What you see in the table are the refractive index, band gap, density and effective hole mass of 10 crystals that contain aluminium, calculated with PBEsol using VASP 6.6.1.

| crystal | structure | long-wavelength refractive index | band gap (eV) | density (g/cm³) | hole mass (mₑ) |
|---|---|---|---|---|---|
| AlGaO3 | R-3c | 2.0 | 2.99 | 5.208 | 0.774 |
| La2LuAlO6 | C2/m | 2.2 | 3.77 | 7.593 | 1.357 |
| AlN | rock salt | 2.3 | 4.54 | 4.114 | 0.577 |
| Y2AlCu3O6 | C2/m | 2.3 | 2.32 | 5.148 | 2.488 |
| Al2Ga3InN6 | P31m | 2.4 | 2.09 | 5.496 | 0.494 |
| AlCuS2 | I-42d | 2.6 | 1.76 | 3.552 | 0.636 |
| MgAl2Se4 | spinel | 2.6 | 1.69 | 4.235 | 0.616 |
| Sc3AlN4 | P-6m2 | 2.7 | 0.89 | 3.637 | 0.369 |
| ScAl2GaN4 | R-3m | 2.7 | 1.19 | 5.008 | 0.690 |
| YAlS3 | R-3c | 2.9 | 1.33 | 3.709 | 0.439 |

The refractive index spans from 2.0 for AlGaO3 up to 2.9 for YAlS3. In general, a higher refractive index comes with a smaller band gap in this table, with some exceptions. One pair that breaks the pattern is AlN and AlGaO3. The refractive index of AlN is 2.3 and that of AlGaO3 is 2.0, yet the band gap of AlN, 4.54 eV, is larger than the 2.99 eV of AlGaO3.